**Fermi velocity and formation energy across crystals that contain tellurium**

What follows are the calculated Fermi velocity and formation energy of 13 crystals that contain tellurium. The method was PBEsol, and the program was GPAW.

| crystal | structure | mean Fermi velocity (×10⁵ m/s) | formation energy (eV/atom) |
|---|---|---|---|
| AgInTe2 | P3m1 | 2.883 | -0.1616 |
| CoCuTeSe | R3m | 3.837 | -0.0398 |
| CuBiTe2 | P3m1 | 4.127 | 0.0498 |
| CuBiTe2 | R3m | 4.250 | 0.0556 |
| ZnCoTe2 | R-3m | 4.350 | -0.0617 |
| AuSbTe2 | P3m1 | 4.439 | 0.1523 |
| NbTeF2 | P4/mmm | 4.699 | -1.7648 |
| GaAgTeSe | P4mm | 5.572 | 0.0572 |
| HgTe | NiAs type | 7.146 | -0.0228 |
| HgGeTe2 | R-3m | 8.634 | -0.0939 |
| In2TeS | P4/mmm | 9.084 | -0.3097 |
| CuTe | rock salt | 9.658 | -0.0012 |
| PtTe | rock salt | 11.357 | -0.1998 |

For this set of crystals, the formation energy does not track the Fermi velocity. Of all the crystals here, PtTe has the highest Fermi velocity, at 11.357 ×10⁵ m/s. AgInTe2 has the lowest, at 2.883 ×10⁵ m/s.